# Longitudinal speed of sound and elastic constant C33 for crystals that contain strontium

The table lists longitudinal speed of sound and elastic constant C33 for 13 crystals that contain strontium, calculated with MACE-MPA-0 in MACE 0.3.16.

```
crystal	structure	longitudinal speed of sound (km/s)	C33 (GPa)
SrGe4	I4/mmm	3.4	69
SrHfZn2	P4/mmm	3.6	106
SrTaNiAs2	I-4m2	3.7	108
SrHfCO	P3m1	4.5	170
SrCrO4	I4_1/amd	4.7	151
BaSrPb2O6	P4/mmm	4.8	209
SrPtTeO6	P312	4.9	122
Sr3Ta2SnO9	P4/mmm	5.7	272
Sr2RuSnO6	P4/mmm	6.4	260
SrHfSi3O9	P-6c2	6.4	195
Sr2GaSbO6	P4/mmm	6.5	203
Sr2ZrNbO6	P4/m	6.8	321
Sr2TiNbO6	P4/mmm	7.5	319
```

As a tendency, elastic constant C33 is higher in crystals whose longitudinal speed of sound is higher. The tendency does not hold for Sr2GaSbO6 and Sr3Ta2SnO9. Although the longitudinal speed of sound of Sr2GaSbO6 (6.5 km/s) is higher than that of Sr3Ta2SnO9 (5.7 km/s), its elastic constant C33 (203 GPa) is lower than that of Sr3Ta2SnO9 (272 GPa). A further exception is SrPtTeO6. Its longitudinal speed of sound of 4.9 km/s is higher than that of SrHfCO (4.5 km/s), but its elastic constant C33 of 122 GPa is lower than the 170 GPa of SrHfCO. The mean longitudinal speed of sound is 5.8 km/s among the 10 crystals that contain oxygen and 3.6 km/s among the others.